For 9 sheets that contain phosphorus, the electron affinity and mean nearest-neighbour distance were computed at the LDA level in VASP 6.6.1 and are listed here.

| crystal | form | electron affinity (eV) | mean nearest-neighbour distance (Å) |
|---|---|---|---|
| B3PN2 | single layer | 2.913 | 1.528 |
| BP | 2 layers | 5.082 | 1.838 |
| MnSnP2S6 | single layer | 4.717 | 2.167 |
| GaP | single layer | 4.024 | 2.222 |
| MnSnP2Se4S2 | single layer | 4.561 | 2.238 |
| MnSnP2Se5S | single layer | 4.512 | 2.272 |
| MnSnP2Se6 | single layer | 4.513 | 2.326 |
| FePTe3 | single layer | 4.878 | 2.438 |
| ZrHfP2I2 | single layer | 3.947 | 2.701 |

Sorting the crystals by mean nearest-neighbour distance did not bring the electron affinity into any clear order. The electron affinity was largest for BP (5.082 eV) and smallest for B3PN2 (2.913 eV).